# Crystals of space group Pm-3m: Young's modulus and lattice parameter a

Here we look at 7 crystals of space group Pm-3m. The table shows their Young's modulus and lattice parameter a. We calculated these values with MACE-MPA-0+D3(BJ), using MACE.

```
crystal    Young's modulus (GPa)  a (Å)
K8SeO3                        20   6.73
CaSn3Se4                      54   5.96
CaSn3Se3S                     56   5.92
CaSn3S4                       58   5.77
Ba4TeSe3                      59   6.70
Sr3ZnO4                      160   5.00
Ca3ZnO4                      192   4.68
```

The lattice parameter a and the Young's modulus tend to move in opposite directions. Where the lattice parameter a is larger, the Young's modulus is usually lower. A few crystals may not follow this. Be careful with this trend. For Ba4TeSe3, the lattice parameter a is 6.70 Å and the Young's modulus is 59 GPa. For CaSn3Se3S, the lattice parameter a is 5.92 Å and the Young's modulus is 56 GPa. Here the larger lattice parameter a comes with a Young's modulus that is higher.

Which crystal has the highest Young's modulus? The answer is Ca3ZnO4, with 192 GPa. The lowest Young's modulus is found for K8SeO3, with 20 GPa. The table contains 4 crystals that contain selenium. For these, the mean Young's modulus comes to 47 GPa. For all others it comes to 137 GPa.